This entry collects defect formation energy, maximum shift of a host atom and outward shift of the neighbours of 16 point defects in crystals that contain antimony. We calculated everything with PBEsol, using GPAW.

```
crystal      crystal structure                                                      defect  defect formation energy (eV)  max. shift of a host atom (Å)  mean outward shift of neighbours (Å)
NbFeSb            half-Heusler                         Sb-on-Fe antisite, cell of 24 atoms                           8.0                          0.231                                  0.19
LaPtSb            half-Heusler                                La vacancy, cell of 23 atoms                           5.4                          0.129                                 -0.07
Al2SbAs                  P-4m2                         Al-on-As antisite, cell of 32 atoms                           3.0                          0.228                                  0.08
B3SbAsP                   P3m1          B vacancy (next to 1 As and 3 P), cell of 23 atoms                           2.1                          0.093                                  0.04
Bi2Sb2Te5Se                  –           Te vacancy (site 3 of 5), sheet, cell of 19 atoms                           1.8                          0.308                                 -0.14
BiSbTe3                      –                         Sb vacancy, sheet, cell of 19 atoms                           1.7                          0.840                                  0.19
GeSb2Te3Se                   –                         Se vacancy, sheet, cell of 27 atoms                           1.7                          0.192                                 -0.07
Ga4SbAs3                 P-43m                         Ga-on-Sb antisite, cell of 32 atoms                           1.5                          0.134                                 -0.13
GeSb2Te4                     –   Ge-on-Te antisite (next to 3 Sb), sheet, cell of 28 atoms                           1.2                          0.212                                 -0.21
BiSb3Te6                     –           Te vacancy (site 5 of 6), sheet, cell of 19 atoms                           1.2                          0.244                                 -0.09
ScSbTe2Se                    –                  Se-on-Sb antisite, sheet, cell of 35 atoms                           1.0                          0.430                                  0.23
Li6SbAs                   R-3m  Li vacancy (next to 1 As, 4 Li and 3 Sb), cell of 31 atoms                           0.9                          0.829                                 -0.35
Ga5SbAs4                    Cm           Sb-on-As antisite (site 2 of 4), cell of 30 atoms                           0.4                          0.139                                  0.12
Ga3SbAs2                    Cm           Sb-on-As antisite (site 1 of 4), cell of 36 atoms                           0.4                          0.140                                  0.12
In5SbAs3P                   Cm           Sb-on-As antisite (site 1 of 3), cell of 30 atoms                           0.4                          0.148                                  0.13
SnBiSbS4                     –                  Bi-on-Sb antisite, sheet, cell of 28 atoms                          -0.3                          0.118                                  0.05
```

In this table, defect formation energy and maximum shift of a host atom don't show any clear relation. All defects here are neutral. Their energies refer to atoms exchanged with the pure elements.